**Computed band gap, electron affinity and ionisation energy of films with (100) faces**

This table lists the band gap, electron affinity and ionisation energy of 13 films with (100) faces. All values were calculated with HSE06@PBE in GPAW 26.7.0. Before these calculations, the structures had been relaxed with LDA.

| crystal | crystal structure | film | band gap (eV) | electron affinity (eV) | ionisation energy (eV) |
|---|---|---|---|---|---|
| GeO2(100) | rutile | 4.4 Å | 4.40 | 5.56 | 10.0 |
| SnSiO4(100) | P-42_1m | 6.7 Å | 3.75 | 5.25 | 9.0 |
| SnO2(100) | I4_1/amd | 6.0 Å | 2.95 | 4.95 | 7.9 |
| IrSbS(100) | Pmn2_1 | 3.8 Å | 0.79 | 4.45 | 5.2 |
| Al3As2P(100) | I-4m2 | 9.9 Å | 1.46 | 4.38 | 5.8 |
| B3SbAs2(100) | Imm2 | 6.9 Å | 1.17 | 4.30 | 5.5 |
| Ga2O3(100) | C2/m | 11.8 Å | 4.18 | 4.13 | 8.3 |
| B3PN2(100) | Imm2 | 5.5 Å | 2.76 | 3.77 | 6.5 |
| Ga2InAs3(100) | Imm2 | 8.1 Å | 1.63 | 3.64 | 5.3 |
| TaAlO4(100) | I-4m2 | 5.7 Å | 3.80 | 3.46 | 7.3 |
| PbClF(100) | P4/nmm | 6.0 Å | 4.21 | 2.57 | 6.8 |
| Al2O3(100) | C2/m | 17.0 Å | 6.29 | 1.82 | 8.1 |
| ZrO2(100) | P4_2/nmc | 7.1 Å | 5.30 | 1.60 | 6.9 |

- Al2O3(100) has the largest band gap in the table, at 6.29 eV. IrSbS(100) has the smallest band gap, at 0.79 eV.
- Compare the band gap with the ionisation energy. On the whole, a larger band gap comes with a higher ionisation energy.
- Take ZrO2(100) and SnSiO4(100). The band gap of ZrO2(100) is larger, 5.30 eV against 3.75 eV. But its ionisation energy is lower, 6.9 eV against 9.0 eV.